### Calculated mean nearest-neighbour distance, band gap and density for crystals that contain tellurium

Here are 9 crystals that contain tellurium with their mean nearest-neighbour distance, band gap and density. The values come from PBE+D3(BJ) calculations run in CP2K.

```
crystal,structure,mean nearest-neighbour distance (Å),band gap (eV),density (g/cm³)
Hg5TeSe2S2,I-4m2,2.652,0.00,7.647
Zn3CdTeS3,Pmm2,2.419,0.89,4.785
GaTlGe2Te2,R3m,2.627,0.00,6.227
SnPbTeO2,I4mm,2.464,0.00,8.087
As2Te2O,P4/nmm,2.503,0.00,6.308
CsK2TeH,P4/mmm,2.983,2.19,3.317
Cd5TeSe2S2,I-4m2,2.625,0.48,5.312
GaAgTe2,Aem2,2.654,0.00,5.835
Hg2TeSe,Pmc2_1,2.728,0.00,7.709
```

Of all the crystals listed, CsK2TeH has the largest mean nearest-neighbour distance and Zn3CdTeS3 the smallest mean nearest-neighbour distance: 2.983 Å and 2.419 Å, respectively. The density and the mean nearest-neighbour distance don't appear to be related in any obvious way here.